**A comparison of mean nearest-neighbour distance, density and basal-plane lattice thermal conductivity at 300 K across crystals that contain cadmium**

This table summarizes calculated values of mean nearest-neighbour distance, density and basal-plane lattice thermal conductivity at 300 K for 11 crystals that contain cadmium. Each value comes from PET-OMat-S+D3(BJ), as implemented in UPET.

```
crystal           mean nearest-neighbour distance (Å)  density (g/cm³)  basal-plane lattice thermal conductivity at 300 K (W/(m K))
Zn2CdTe3 (P3m1)                                 2.665            5.723                                                          3.6
Zn3CdS4 (P-4m2)                                 2.360            4.364                                                         13.7
CdSiAs2 (I-42d)                                 2.434            5.056                                                          6.0
CdS (P6_3mc)                                    2.539            4.759                                                         10.0
Zn3CdO4 (P-4m2)                                 2.020            5.889                                                         18.2
CsCdP (P4/nmm)                                  2.996            5.280                                                          2.7
Cd2TeSe (I-42d)                                 2.701            5.672                                                          4.0
CdS (R3m)                                       2.539            4.756                                                         10.4
Cd3TeS2 (P3m1)                                  2.582            5.202                                                          2.6
CdPbAs2 (I-42d)                                 2.668            6.518                                                          3.6
Cd3TeSe2 (I-4m2)                                2.688            5.629                                                          3.9
```

The largest mean nearest-neighbour distance in the table belongs to CsCdP (2.996 Å), and the smallest to Zn3CdO4 (2.020 Å). The mean nearest-neighbour distance and the basal-plane lattice thermal conductivity at 300 K broadly move in opposite directions: where the mean nearest-neighbour distance is larger, the basal-plane lattice thermal conductivity at 300 K is usually lower. An example of an exception is provided by Cd2TeSe and Cd3TeS2. The mean nearest-neighbour distance is larger for Cd2TeSe (2.701 Å) than for Cd3TeS2 (2.582 Å), but the basal-plane lattice thermal conductivity at 300 K is higher for Cd2TeSe, at 4.0 W/(m K) against 2.6 W/(m K).